The table below lists the lattice parameter c and net spin moment per atom of 9 crystals of space group P-6 that contain arsenic, as calculated with PBE in VASP 6.6.1. The mean atomic mass is not a result of the calculations but follows directly from the chemical formula.

```
crystal       mean atomic mass (u)  c (Å)  net moment per atom (μB)
Zr2Mn12As7                      65  3.579                       1.3
Fe6AsP2                         52  3.404                       1.0
Fe12As3P4                       54  3.514                       0.7
Lu2Co12As7                      75  3.690                       0.3
Mn3Ni6Pd5As7                    75  3.619                       0.2
Sc2Cr3Co9As7                    62  3.666                       0.2
Li2Co12As3P4                    51  3.517                       0.2
V12AsP6                         46  3.234                       0.0
Ca2Ni12As4P3                    56  3.757                       0.0
```

The largest lattice parameter c in the table is found for Ca2Ni12As4P3, at 3.757 Å, and the smallest lattice parameter c for V12AsP6, at 3.234 Å. As a rule, though not without exceptions, the mean atomic mass is higher for those crystals whose lattice parameter c is larger. An exception to this is found in Ca2Ni12As4P3 and Mn3Ni6Pd5As7. The lattice parameter c of Ca2Ni12As4P3 is larger (3.757 Å against 3.619 Å), yet its mean atomic mass is lower, at 56 u compared with 75 u. Averaged over the 5 crystals that contain phosphorus, the lattice parameter c comes to 3.485 Å, against 3.639 Å for the crystals that do not. Whether all of these crystals can actually be made is not shown by calculations of this kind, and some exist only on paper.